This entry collects 8 point defects in crystals that contain molybdenum. For each one I list the substitution energy, density of states near the Fermi level and change in volume per atom, calculated in VASP at the r2SCAN+D3(BJ) level.

| crystal | crystal structure | defect | substitution energy (eV) | DOS within 0.4 eV of the Fermi level (states/eV per atom) | change in volume (%) |
|---|---|---|---|---|---|
| NbW2MoSe8 | Pmm2 | S-doped, cell of 24 atoms | −0.5 | 0.258 | −0.73 |
| TaMo3Se8 | P-6m2 | Te-doped, cell of 36 atoms | 0.7 | 0.205 | 1.03 |
| TiMoTe2S2 | P3m1 | P-doped, cell of 24 atoms | 1.4 | 0.392 | −0.24 |
| NbMoSe3S | P3m1 | P-doped, cell of 36 atoms | 2.0 | 0.359 | 0.27 |
| NbWMo2Se8 | P-6m2 | Bi-doped, cell of 36 atoms | 2.6 | 0.362 | 1.26 |
| TaMoSeS3 | P3m1 | Sb-doped, cell of 24 atoms | 2.7 | 0.312 | 1.88 |
| NbMoSe4 | P-6m2 | In-doped, cell of 24 atoms | 3.8 | 0.646 | 4.02 |
| NbMo3S8 | Pmm2 | Bi-doped, cell of 24 atoms | 5.8 | 0.350 | 5.56 |

The change in volume per atom of Bi-doped NbMo3S8, 5.56 %, is the largest change in volume per atom here, while that of S-doped NbW2MoSe8, −0.73 %, is the smallest change in volume per atom. Crystals with a higher substitution energy mostly have a larger change in volume per atom as well, though not in every case. P-doped TiMoTe2S2 and Te-doped TaMo3Se8 do not fit the trend: substitution energy 1.4 eV against 0.7 eV, yet change in volume per atom −0.24 % against 1.03 %, so the change in volume per atom of P-doped TiMoTe2S2 is smaller.

The defects here are neutral. Their energies refer to exchanging atoms with the pure elements.